The lattice parameter a and shear modulus of crystals of space group R3m that contain sulfur

Calculations with PBEsol+D3(BJ) in SIESTA give the lattice parameter a and shear modulus of the 6 crystals of space group R3m that contain sulfur listed in the table below.

| crystal | a (Å) | shear modulus (GPa) |
|---|---|---|
| Mg4CdTeS4 | 4.1139 | 5.87 |
| MgHg3Se2S2 | 4.1984 | 10.03 |
| MgCd3Se2S2 | 4.1578 | 14.67 |
| In2SeS | 3.9241 | 18.19 |
| Al2SeS | 3.6148 | 23.07 |
| GaInS2 | 3.6834 | 24.74 |

On the whole, the shear modulus is lower where the lattice parameter a is larger. This is a tendency, not a strict law. One departure from the rule is found in MgHg3Se2S2, whose lattice parameter a of 4.1984 Å is larger than the 4.1139 Å of Mg4CdTeS4, while its shear modulus of 10.03 GPa is higher than the 5.87 GPa of Mg4CdTeS4. The highest shear modulus in the table belongs to GaInS2 (24.74 GPa), the lowest to Mg4CdTeS4 (5.87 GPa).